**Crystals of four elements: calculated minimum direct gap, mean nearest-neighbour distance and density**

Here are the minimum direct gap, mean nearest-neighbour distance and density I calculated for 13 crystals of four elements, using rev-vdW-DF2 as implemented in VASP.

| crystal | structure | minimum direct gap (eV) | mean nearest-neighbour distance (Å) | density (g/cm³) |
|---|---|---|---|---|
| VSn2SbO6 | Amm2 | 1.223 | 1.97 | 5.3 |
| MgZn2SnO4 | Cm | 1.677 | 2.03 | 5.6 |
| CaGeCS | Pmm2 | 0.702 | 2.20 | 3.3 |
| W3MoSe4S4 | Pmm2 | 0.768 | 2.48 | 7.9 |
| PtSnSe3S | C2/m | 0.760 | 2.52 | 7.1 |
| W4Te2Se3S3 | P3m1 | 0.882 | 2.53 | 8.9 |
| Ge8TeSe4S3 | Pm | 0.709 | 2.53 | 5.0 |
| NbReW2Se8 | Pmm2 | 0.979 | 2.54 | 8.5 |
| WMoTe3S | Pmc2_1 | 0.824 | 2.57 | 8.1 |
| Ge2Sb2Se2S3 | P3m1 | 0.228 | 2.74 | 5.1 |
| InGe2SbSe5 | P3m1 | 0.519 | 2.78 | 5.8 |
| YGe2SbSe5 | P3m1 | 0.704 | 2.79 | 5.5 |
| SnPb7Se6S2 | Pm | 0.182 | 2.99 | 7.7 |

The minimum direct gap ranges from 0.182 eV for SnPb7Se6S2 up to 1.677 eV for MgZn2SnO4. The minimum direct gap and the mean nearest-neighbour distance broadly run against each other here, so that a larger minimum direct gap usually comes with a smaller mean nearest-neighbour distance. An example that does not follow the pattern is NbReW2Se8, whose minimum direct gap of 0.979 eV exceeds the 0.702 eV of CaGeCS, while the mean nearest-neighbour distance of NbReW2Se8 (2.54 Å) is larger than that of CaGeCS (2.20 Å). WMoTe3S and Ge8TeSe4S3 go against it too, since WMoTe3S has the larger minimum direct gap (0.824 eV against 0.709 eV) and yet its mean nearest-neighbour distance is larger than that of Ge8TeSe4S3 (2.57 Å against 2.53 Å). For CaGeCS and YGe2SbSe5 the minimum direct gap is nearly the same, 0.702 eV against 0.704 eV, whereas the mean nearest-neighbour distance differs markedly, 2.20 Å against 2.79 Å.